Calculated values of formation energy and mean nearest-neighbour distance follow for 11 crystals that contain tantalum. Method: rSCAN. Program: VASP. The mean atomic mass is not a calculated result. It follows from the formula.

```json
[
  {"crystal": "MgTaVO6", "structure": "Cm", "formation energy (eV/atom)": -2.887, "mean atomic mass (u)": 39, "mean nearest-neighbour distance (Å)": 1.813},
  {"crystal": "LuScTa2O8", "structure": "P2", "formation energy (eV/atom)": -3.542, "mean atomic mass (u)": 59, "mean nearest-neighbour distance (Å)": 1.964},
  {"crystal": "Ta3BiN4O4", "structure": "Cm", "formation energy (eV/atom)": -1.527, "mean atomic mass (u)": 73, "mean nearest-neighbour distance (Å)": 1.966},
  {"crystal": "KTaO3", "structure": "cubic perovskite", "formation energy (eV/atom)": -2.963, "mean atomic mass (u)": 54, "mean nearest-neighbour distance (Å)": 2.161},
  {"crystal": "Ta2W3N5", "structure": "P-6m2", "formation energy (eV/atom)": -0.668, "mean atomic mass (u)": 98, "mean nearest-neighbour distance (Å)": 2.192},
  {"crystal": "TaW2N3", "structure": "R32", "formation energy (eV/atom)": -0.614, "mean atomic mass (u)": 98, "mean nearest-neighbour distance (Å)": 2.196},
  {"crystal": "Ta4WN5", "structure": "P-6m2", "formation energy (eV/atom)": -1.132, "mean atomic mass (u)": 98, "mean nearest-neighbour distance (Å)": 2.210},
  {"crystal": "TaN", "structure": "WC type", "formation energy (eV/atom)": -1.374, "mean atomic mass (u)": 97, "mean nearest-neighbour distance (Å)": 2.227},
  {"crystal": "Ta2NbP3", "structure": "P-3m1", "formation energy (eV/atom)": -0.562, "mean atomic mass (u)": 91, "mean nearest-neighbour distance (Å)": 2.516},
  {"crystal": "Ta2RuW", "structure": "Heusler", "formation energy (eV/atom)": -0.311, "mean atomic mass (u)": 162, "mean nearest-neighbour distance (Å)": 2.761},
  {"crystal": "Ta2IrW", "structure": "Heusler", "formation energy (eV/atom)": -0.347, "mean atomic mass (u)": 184, "mean nearest-neighbour distance (Å)": 2.771}
]
```

Crystals with a higher formation energy mostly have a larger mean nearest-neighbour distance as well. Ta2W3N5 and TaN go against this. Ta2W3N5 has the higher formation energy (-0.668 eV/atom against -1.374 eV/atom), yet its mean nearest-neighbour distance is smaller: 2.192 Å against 2.227 Å. The mean nearest-neighbour distance of Ta2IrW is the largest in the set (2.771 Å). The mean nearest-neighbour distance of MgTaVO6 is the smallest (1.813 Å).